**Densities of states near the Fermi level for a set of crystals of space group P4/mmm**

For 16 crystals of space group P4/mmm I computed the densities of states near the Fermi level with RPBE in SIESTA, and the results are collected in the table below. Before these calculations, all structures had been relaxed with PBEsol. The mean atomic mass does not depend on the calculations at all, as it is fixed by the formula.

| crystal | mean atomic mass (u) | DOS within 0.2 eV of the Fermi level (states/eV per atom) |
|---|---|---|
| Al2FeRu | 52.72 | 0.91 |
| BaTi3O6 | 37.69 | 0.34 |
| TaNbCo6 | 78.43 | 0.97 |
| TaNbMo6 | 106.19 | 0.75 |
| TiNbRu2 | 85.73 | 0.75 |
| Al2CoRu | 53.49 | 0.55 |
| Ca2NiCuO6 | 29.84 | 0.86 |
| FeNi | 57.27 | 0.58 |
| Ca2FeCuO4 | 32.94 | 0.33 |
| Ti2NbRu3 | 81.97 | 0.54 |
| TaNbRh6 | 111.41 | 0.55 |
| MnFePd6 | 93.66 | 0.69 |
| TaNbAl6 | 54.47 | 0.54 |
| BaZr3O6 | 50.70 | 0.53 |
| Mn2CdSi | 62.59 | 0.55 |
| LiLaIn6 | 104.35 | 0.48 |

Sorting by density of states near the Fermi level tells little about the mean atomic mass here, as the two do not appear to be related. The density of states near the Fermi level spans from 0.33 states/eV per atom for Ca2FeCuO4 up to 0.97 states/eV per atom for TaNbCo6.